### Outward shift of the neighbours, maximum shift of a host atom and defect formation energy for point defects in crystals that contain selenium

For 16 point defects in crystals that contain selenium, the table lists outward shift of the neighbours, maximum shift of a host atom and defect formation energy as calculated at the SevenNet-l3i5+D3(BJ) level in SevenNet 0.13.0.

```
crystal      crystal structure                                                       defect  mean outward shift of neighbours (Å)  max. shift of a host atom (Å)  defect formation energy (eV)
Mg3Zn2CdSe6               P3m1            Mg-on-Zn antisite (site 2 of 2), cell of 36 atoms                                  0.08                           0.09                          -1.2
W3Se2S4                   P3m1             Se-on-S antisite (site 4 of 4), cell of 36 atoms                                  0.01                           0.02                           0.6
ScSb3Te4Se2                 Pm            Sb-on-Te antisite (site 1 of 4), cell of 30 atoms                                 -0.10                           0.13                           0.6
BiSbTe2Se                   Cm  Te-on-Bi antisite (next to 1 Se and 5 Te), cell of 30 atoms                                 -0.03                           0.13                           0.6
SiSnSe2S2                   Pm          S vacancy (next to 2 Si and 1 Sn), cell of 23 atoms                                 -0.07                           1.68                           1.0
Cd2PbTe2Se                  Cm                   Cd vacancy (site 4 of 4), cell of 35 atoms                                 -0.20                           0.33                           1.1
SiSe2                     Ibam                                 Se vacancy, cell of 47 atoms                                 -0.04                           0.26                           1.7
Zn6Te3Se2S                  Pm                   Zn vacancy (site 3 of 6), cell of 23 atoms                                 -0.30                           0.35                           1.7
GaIn3Se4                  P3m1                   Se vacancy (site 2 of 4), cell of 31 atoms                                 -0.11                           0.12                           2.0
W3MoSe5S3                 P3m1                    S vacancy (site 3 of 3), cell of 35 atoms                                  0.04                           0.15                           3.4
WMoSe4                   P-6m2                                 Mo vacancy, cell of 23 atoms                                 -0.06                           0.06                           3.7
MgZn6Te2Se5                R3m                   Se vacancy (site 3 of 5), cell of 41 atoms                                 -0.37                           0.76                           3.8
Al4CdP4Se                  R3m                   Al vacancy (site 4 of 4), cell of 39 atoms                                  0.43                           0.67                           4.4
Zr3Se4S2                 P-3m1           Se-on-Zr antisite (next to 6 Se), cell of 36 atoms                                 -0.02                           0.03                           4.7
Mo2SeS3                   P3m1   Se-on-Mo antisite (next to 3 S and 3 Se), cell of 24 atoms                                  0.13                           0.20                           4.7
Mg3Zn4SeS6                  Cm                   Mg vacancy (site 2 of 3), cell of 27 atoms                                 -0.18                           0.20                           5.5
```

- Of all entries, the Mg vacancy in Mg3Zn4SeS6 shows the highest defect formation energy (5.5 eV) and the Mg-on-Zn antisite in Mg3Zn2CdSe6 the lowest (-1.2 eV).
- The maximum shift of a host atom and the defect formation energy do not follow each other in any clear way here.
- Taking only the 3 crystals that contain molybdenum, the mean defect formation energy is 3.9 eV, compared with 2.0 eV for all other entries.